For 10 single layers, the minimum direct gap, ionisation energy and electron affinity listed here were calculated with TPSS, using VASP. All structures had first been relaxed with PBEsol.

| crystal | minimum direct gap (eV) | ionisation energy (eV) | electron affinity (eV) |
|---|---|---|---|
| As2Te3 | 0.894 | 4.71 | 4.0 |
| BiAsS3 | 1.558 | 5.86 | 4.4 |
| Bi2S3 | 1.717 | 5.91 | 4.3 |
| PdSeO3 | 1.516 | 5.30 | 4.0 |
| PbSeO3 | 1.634 | 6.32 | 5.1 |
| BiSbS3 | 1.667 | 5.84 | 4.3 |
| Sb2S3 | 1.439 | 5.38 | 4.1 |
| As2S3 | 1.212 | 5.47 | 4.3 |
| In2S3 | 2.038 | 5.93 | 4.0 |
| BiPS3 | 1.066 | 5.62 | 4.8 |

Where the ionisation energy is higher, the minimum direct gap is usually larger too. An exception appears with BiPS3 and PdSeO3. Although BiPS3 has the higher ionisation energy (5.62 eV against 5.30 eV), its minimum direct gap of 1.066 eV is smaller than the 1.516 eV of PdSeO3. A further exception is found for PbSeO3 and Bi2S3. PbSeO3 has the higher ionisation energy (6.32 eV against 5.91 eV), yet its minimum direct gap of 1.634 eV is smaller than the 1.717 eV of Bi2S3. The 3 crystals that contain arsenic have a mean minimum direct gap of 1.221 eV, the others one of 1.582 eV. With 2.038 eV, In2S3 has the largest minimum direct gap in the table, and As2Te3 has the smallest, at 0.894 eV.